For 11 films with (100) faces we calculated the density of states near the Fermi level and surface energy with PBEsol, using Quantum ESPRESSO 7.5, and the results are collected in the following table.

| crystal | crystal structure | film | DOS within 0.2 eV of the Fermi level (states/eV per atom) | surface energy (J/m²) |
|---|---|---|---|---|
| ZrHf4C5(100) | C2/m | 9.4 Å | 0.52 | 4.3 |
| TiSi(100) | Cmmm | 9.0 Å | 0.78 | 1.8 |
| Hf3Ge2(100) | P4/mbm | 10.6 Å | 0.87 | 2.4 |
| RbHg2(100) | Imma | 8.0 Å | 0.52 | 0.3 |
| ZrPtGe2(100) | Pmn2_1 | 6.1 Å | 0.50 | 1.3 |
| Ni3Sb(100) | Pmmn | 8.4 Å | 0.93 | 1.4 |
| TiNi4W(100) | C2/m | 11.6 Å | 0.91 | 2.9 |
| RhO2(100) | rutile | 4.5 Å | 1.05 | 1.7 |
| WP2(100) | C2/m | 11.1 Å | 0.43 | 1.8 |
| Zr4CuAg(100) | C2/m | 22.7 Å | 0.96 | 2.3 |
| TiNb(100) | Cmmm | 9.7 Å | 1.43 | 2.2 |

We see no clear link between the density of states near the Fermi level and the surface energy among these crystals. ZrHf4C5(100) has the highest surface energy here, 4.3 J/m², while RbHg2(100) has the lowest surface energy, 0.3 J/m².